**Calculated surface energy and mean nearest-neighbour distance for films that contain fluorine**

The table below lists the surface energy and mean nearest-neighbour distance of 16 films that contain fluorine, all calculated with PET-MAD-S 1.6 in UPET.

```
crystal          crystal structure    film  surface energy (J/m²)  mean nearest-neighbour distance (Å)
SnF2(001)               P2_12_12_1  12.3 Å                  0.124                                2.074
CsBrF6(11-20)                  R-3   4.0 Å                  0.126                                2.026
NaPF6(001)                   Fm-3m   3.9 Å                  0.170                                1.692
Mg3Br4F2(100)               I4/mmm  11.6 Å                  0.187                                2.258
K2PdF4(001)                 I4/mmm   6.4 Å                  0.246                                2.292
LiAgF4(001)                 P2_1/c   4.0 Å                  0.309                                1.876
Li2PtF6(001)              P4_2/mnm  13.7 Å                  0.421                                1.941
Rb2AgPdF6(100)              I4/mmm   9.2 Å                  0.456                                2.198
BaSrF4(11-20)                 R-3m   4.3 Å                  0.500                                2.425
SrBrF(100)                  P4/nmm  10.5 Å                  0.542                                2.673
CaPbF4(010)                 P2_1/m   5.6 Å                  0.581                                2.286
SrCaF4(11-20)                 R-3m   4.0 Å                  0.591                                2.276
SrGeF6(110)                  Fm-3m  14.9 Å                  0.609                                1.869
LuYSe2F2(11-20)               R-3m   8.1 Å                  0.765                                2.436
InCuF4(100)                   C2/m  13.7 Å                  0.960                                2.024
Al4N3F3(100)                    C2   8.2 Å                  1.014                                1.836
```

No crystal in the table exceeds Al4N3F3(100) in surface energy, which reaches 1.014 J/m² there, and none falls below SnF2(001), at 0.124 J/m². The surface energy and the mean nearest-neighbour distance do not appear to be connected in any evident way here.